## Selected films with (10-10) faces that contain tellurium and their calculated surface energy and work function

The following table presents the surface energy and work function of 11 films with (10-10) faces that contain tellurium, as calculated with PBE using VASP 6.6.1.

| crystal | crystal structure | film | surface energy (J/m²) | work function (eV) |
|---|---|---|---|---|
| Zr3Te2S(10-10) | R32 | 5.5 Å | 0.87 | 3.896 |
| SnPb2Te2Se(10-10) | P-3m1 | 3.9 Å | 0.43 | 4.046 |
| CrGeTe2(10-10) | P-3m1 | 10.8 Å | 0.25 | 4.354 |
| CrTe(10-10) | NiAs type | 14.3 Å | 0.42 | 4.496 |
| MnCdTe2(10-10) | P-3m1 | 3.7 Å | 0.30 | 4.508 |
| InTe(10-10) | NiAs type | 11.2 Å | 0.23 | 4.558 |
| MnPtTe2(10-10) | P-3m1 | 14.8 Å | 0.26 | 4.660 |
| Mn3CdTe4(10-10) | P-3m1 | 11.0 Å | 0.32 | 4.715 |
| IrTe2(10-10) | CdI2 type | 10.2 Å | 0.68 | 4.741 |
| NiCuTe2(10-10) | P-3m1 | 14.3 Å | 0.40 | 4.802 |
| PtSn3Te8(10-10) | P-3m1 | 11.1 Å | 0.29 | 4.893 |

No evident connection between the surface energy and the work function can be discerned in these data. The work function ranges from 3.896 eV for Zr3Te2S(10-10) to 4.893 eV for PtSn3Te8(10-10).